## Mean nearest-neighbour distance, formation energy, minimum optical phonon frequency and maximum zone-centre phonon frequency without LO shift computed for crystals of two elements

I calculated the mean nearest-neighbour distance, formation energy, minimum optical phonon frequency and maximum zone-centre phonon frequency without LO shift of 13 crystals of two elements with HSE06, using the unnamed plane-wave code, and the values are collected in the table below.

| crystal | structure | mean nearest-neighbour distance (Å) | formation energy (eV/atom) | min. optical phonon at Γ (cm⁻¹) | max. phonon at Γ, no LO shift (cm⁻¹) |
|---|---|---|---|---|---|
| AlP | P6_3/mmc | 2.3373 | −0.4242 | −300.95 | 481.1 |
| Sn2C | antifluorite | 2.7250 | 1.5749 | −119.50 | 122.2 |
| PtAs | NiAs type | 2.6054 | −0.3415 | 30.82 | 183.1 |
| AuSn | NiAs type | 2.8354 | −0.1353 | 50.18 | 157.8 |
| InAg5 | P-62m | 2.9482 | −0.0549 | 65.06 | 152.8 |
| InPd5 | P-62m | 2.7979 | −0.4480 | 80.55 | 204.6 |
| ThBi | NiAs type | 3.2639 | −0.7200 | 82.13 | 123.5 |
| PdSn2 | fluorite | 2.7989 | −0.4532 | 129.50 | 140.8 |
| NiSn | NiAs type | 2.5644 | −0.2769 | 134.32 | 264.3 |
| RhSn2 | fluorite | 2.7359 | −0.5419 | 143.64 | 165.2 |
| Ca2C | antifluorite | 2.7153 | 0.3613 | 232.88 | 269.8 |
| Al2Co | antifluorite | 2.4206 | −0.0788 | 271.03 | 333.9 |
| Mg2C | antifluorite | 2.3445 | 0.2127 | 381.37 | 417.7 |

I get the largest mean nearest-neighbour distance for ThBi (3.2639 Å) and the smallest mean nearest-neighbour distance for AlP (2.3373 Å). I see a general trend: a larger mean nearest-neighbour distance usually comes with a lower maximum zone-centre phonon frequency without LO shift.

One case that goes against this is AuSn and Sn2C: AuSn has the larger mean nearest-neighbour distance of the two (2.8354 Å against 2.7250 Å), yet its maximum zone-centre phonon frequency without LO shift of 157.8 cm⁻¹ is higher than the 122.2 cm⁻¹ of Sn2C. The maximum zone-centre phonon frequency without LO shift of Sn2C is 122.2 cm⁻¹ and that of Ca2C is 269.8 cm⁻¹, even though their mean nearest-neighbour distances are nearly equal (2.7250 Å and 2.7153 Å). A quick word on the phonon frequencies in the table: where a value is negative, it stands for an imaginary frequency, and that tells us the structure isn't stable as it stands.